**Net spin moment per atom, band gap and volume per atom of crystals that contain strontium**

This table gives 9 crystals that contain strontium with their net spin moment per atom, band gap and volume per atom, calculated in VASP with TM.

\begin{tabular}{lrrrr}
\hline
crystal & structure & net moment per atom (μB) & band gap (eV) & volume per atom (Å³) \\
\hline
SrMnSO6 & P312 & 0.3 & 1.3 & 11.76 \\
Sr2TiRuO6 & Fm-3m & 0.2 & 0.0 & 12.11 \\
SrNi2O6 & P-31m & 0.2 & 0.0 & 12.29 \\
SrRuO3 & cubic perovskite & 0.4 & 0.0 & 12.37 \\
SrMnSeO6 & P312 & 0.3 & 1.1 & 12.62 \\
Sr2VO4 & I4/mmm & 0.1 & 0.0 & 13.19 \\
SrMnWO6 & P312 & 0.3 & 2.1 & 13.38 \\
SrReF6 & R-3m & 0.4 & 1.9 & 13.38 \\
Sr4WMoO8 & Cmmm & 0.1 & 0.0 & 14.31 \\
\hline
\end{tabular}

Here volume per atom says little about band gap. The volume per atom of Sr4WMoO8, 14.31 Å³, is the largest in the table. That of SrMnSO6, 11.76 Å³, is the smallest.